Listed below are 18 crystals of space group R32 together with their density, elastic constant C12 and Young's modulus, each obtained from a SevenNet-l3i5 calculation in SevenNet.

| crystal | density (g/cm³) | C12 (GPa) | Young's modulus (GPa) |
|---|---|---|---|
| RbMg2BO3F2 | 2.36 | 36 | 41 |
| HgPbO3 | 9.91 | 118 | 59 |
| Ca6Ti2ZnCoO12 | 3.97 | 94 | 121 |
| ScGaO3 | 4.90 | 148 | 197 |
| RbZn2BO3F2 | 3.22 | 40 | 39 |
| ZnSnO3 | 6.47 | 137 | 132 |
| AlInS3 | 3.91 | 73 | 77 |
| MnSnO3 | 5.87 | 128 | 129 |
| Cu5As | 8.59 | 118 | 68 |
| ZnSiO3 | 5.10 | 197 | 190 |
| Nb3V3As2 | 7.82 | 158 | 216 |
| VCr2N3 | 6.59 | 286 | 470 |
| Ca2SiCO6 | 2.65 | 57 | 77 |
| VW2N3 | 12.88 | 242 | 325 |
| YAlO3 | 4.66 | 142 | 186 |
| Ta2WN3 | 15.50 | 232 | 378 |
| Hf3Mo3Sn2 | 11.64 | 112 | 125 |
| LaGa3B4O12 | 4.73 | 191 | 144 |

Crystals with a higher Young's modulus tend, on the whole, to have a higher elastic constant C12 as well. One departure from the trend involves Ca6Ti2ZnCoO12 and HgPbO3. The Young's modulus is 121 GPa for Ca6Ti2ZnCoO12 and 59 GPa for HgPbO3, whereas the elastic constant C12 is 94 GPa and 118 GPa respectively, so the elastic constant C12 of Ca6Ti2ZnCoO12 is lower despite its higher Young's modulus. The highest Young's modulus in the table belongs to VCr2N3 (470 GPa). The lowest Young's modulus belongs to RbZn2BO3F2 (39 GPa).